# Outward shift of the neighbours and gap between filled and empty levels of sulfur vacancies

The table lists 10 sulfur vacancies with their outward shift of the neighbours and gap between filled and empty levels. Every value comes from my PBEsol calculations in GPAW.

| crystal | crystal structure | defect | mean outward shift of neighbours (Å) | gap between filled and empty levels (eV) |
|---|---|---|---|---|
| Na3AuS2 | R-3c | S vacancy, cell of 23 atoms | -2.00 | 2.186 |
| In2SeS | – | S vacancy, sheet, cell of 35 atoms | -0.25 | 0.956 |
| ZnS | P4_2/mnm | S vacancy, cell of 31 atoms | -0.24 | 2.275 |
| As2S3 | – | S vacancy (site 2 of 2), sheet, cell of 29 atoms | -0.20 | 1.861 |
| Zn2TeS | P3m1 | S vacancy, cell of 35 atoms | -0.15 | 0.425 |
| Mo3Se2S4 | – | S vacancy (site 2 of 4), sheet, cell of 26 atoms | -0.02 | 1.019 |
| RuS2 | Pa-3 | S vacancy, cell of 23 atoms | -0.01 | 0.269 |
| Li2S | antifluorite | S vacancy, cell of 47 atoms | 0.00 | 1.212 |
| Mg4TeSeS2 | Cmmm | S vacancy, cell of 31 atoms | 0.08 | 0.028 |
| HfTeS | – | S vacancy, sheet, cell of 35 atoms | 0.44 | 0.000 |

I see a general trend: a larger gap between filled and empty levels usually comes with a smaller outward shift of the neighbours. The S vacancy in Li2S and the S vacancy in Zn2TeS don't fit the trend. Although the S vacancy in Li2S has the larger gap between filled and empty levels (1.212 eV versus 0.425 eV), its outward shift of the neighbours is larger: 0.00 Å against -0.15 Å. The same happens with the S vacancy in As2S3 and the S vacancy in In2SeS. The gap between filled and empty levels is 1.861 eV for the S vacancy in As2S3 and 0.956 eV for the S vacancy in In2SeS, so the gap between filled and empty levels of the S vacancy in As2S3 is larger, and still the outward shift of the neighbours of the S vacancy in As2S3 (-0.20 Å) is larger than that of the S vacancy in In2SeS (-0.25 Å).